For 9 crystals of space group C2/m, the minimum direct gaps given here were calculated with PBEsol+D3(BJ), using GPAW. The crystal structures had been relaxed with r2SCAN before these calculations. Unlike the other columns, the mean atomic mass comes from the formula alone and not from the calculations.

| crystal | mean atomic mass (u) | minimum direct gap (eV) |
|---|---|---|
| Al2O3 | 20.4 | 4.94 |
| Ga2O3 | 37.5 | 2.32 |
| ZnGe2O3 | 43.1 | 2.11 |
| ZnPb2O3 | 88.0 | 1.95 |
| ZnSn2O3 | 58.5 | 1.66 |
| Ga2In2GeO8 | 43.8 | 1.55 |
| CdSbS2Br | 75.6 | 1.45 |
| KAu3S2 | 115.7 | 1.22 |
| NaSbS2 | 52.2 | 0.34 |

Among these crystals, Al2O3 has the largest minimum direct gap, at 4.94 eV, and NaSbS2 the smallest, at 0.34 eV. Crystals with a larger minimum direct gap mostly have a lower mean atomic mass. ZnPb2O3 goes against this trend. Its minimum direct gap is larger than that of NaSbS2, 1.95 eV against 0.34 eV. Yet its mean atomic mass is higher, 88.0 u against 52.2 u. For ZnGe2O3 2.11 eV, ZnSn2O3 1.66 eV, ZnPb2O3 1.95 eV, where a single element moves down its group, the minimum direct gap goes up at some steps and down at others.